# Exercise: lattice parameter a, lattice parameter b and density for a set of crystals of space group Immm that contain copper

The lattice parameter a, lattice parameter b and density of 6 crystals of space group Immm that contain copper appear in the table that follows. They come from calculations with HSE06, carried out in the unnamed code.

\begin{tabular}{lrrr}
\hline
crystal & a (Å) & b (Å) & density (g/cm³) \\
\hline
Nb2CuSi2 & 3.70 & 5.156 & 7.02 \\
NbCu2 & 2.62 & 4.023 & 8.75 \\
Ba2CuO3 & 3.78 & 4.131 & 6.29 \\
Sr2CuO3 & 3.50 & 3.942 & 5.48 \\
TaCu2 & 2.66 & 4.008 & 12.23 \\
VCu2 & 2.44 & 3.940 & 8.13 \\
\hline
\end{tabular}

At one end of the range of lattice parameters a stands Ba2CuO3, with 3.78 Å. At the other end is VCu2, with 2.44 Å. Crystals with a larger lattice parameter b tend, on the whole, to have a larger lattice parameter a as well. Compare NbCu2 with Sr2CuO3: NbCu2 has the larger lattice parameter b, 4.023 Å as against 3.942 Å, and yet its lattice parameter a (2.62 Å) is smaller than that of Sr2CuO3 (3.50 Å). Where only one element changes, moving down its group, the lattice parameter a increases each time: VCu2 2.44 Å, NbCu2 2.62 Å, TaCu2 2.66 Å.